For 17 crystals of space group P1 that contain selenium I calculated the mean nearest-neighbour distance, density and band gap with LDA, using CP2K 2026.2, and the following table sets out the results. Unlike the other values, the mean atomic mass follows from the chemical formula and not from the calculations.

| crystal | mean nearest-neighbour distance (Å) | mean atomic mass (u) | density (g/cm³) | band gap (eV) |
|---|---|---|---|---|
| GaIn3Te3Se | 2.9025 | 109.5 | 6.86 | 0.000 |
| InAgTeSe | 2.7607 | 107.3 | 7.58 | 0.000 |
| Ga2In6Te6SeS | 2.8636 | 106.6 | 6.76 | 0.000 |
| Ge2SnTe2Se | 2.7156 | 99.7 | 6.29 | 0.295 |
| Ge4Sn2TeSe5 | 2.6803 | 87.5 | 6.11 | 0.234 |
| TeSe5 | 2.5031 | 87.1 | 5.88 | 0.215 |
| Ga2CuAgTe2SeS | 2.3943 | 84.6 | 5.83 | 0.188 |
| SnSeS | 2.5998 | 76.6 | 5.50 | 0.493 |
| GaAg2BSe3S | 2.1561 | 70.7 | 5.88 | 1.038 |
| Mg3Zn5Te2Se6 | 2.4755 | 70.6 | 4.74 | 1.082 |
| Mo3Se2S4 | 2.4112 | 63.8 | 5.94 | 0.715 |
| AlGa3TeSeS2 | 2.3556 | 63.4 | 4.25 | 1.264 |
| GeSeS | 2.2580 | 61.2 | 4.30 | 1.476 |
| Al3Ga5Te2Se2S4 | 2.3457 | 60.7 | 4.05 | 1.301 |
| GaAg2BSeS3 | 2.1195 | 58.9 | 5.30 | 1.371 |
| Si2Se3S | 2.2040 | 54.2 | 3.52 | 1.794 |
| Al3GaTeSeS2 | 2.3491 | 52.7 | 3.51 | 1.517 |

The 3 crystals that contain indium have a mean band gap of 0.000 eV, the others one of 0.927 eV. Where the band gap is larger, the mean atomic mass is mostly lower. Not every pair fits. For Ge2SnTe2Se and Ga2CuAgTe2SeS the band gap is 0.295 eV and 0.188 eV, the mean atomic mass 99.7 u and 84.6 u, so Ge2SnTe2Se has the higher mean atomic mass in spite of its larger band gap. I should mention that LDA usually gives band gaps smaller than the measured values. I should add that calculations of this kind cannot show whether every crystal here can be made. Some exist only on paper.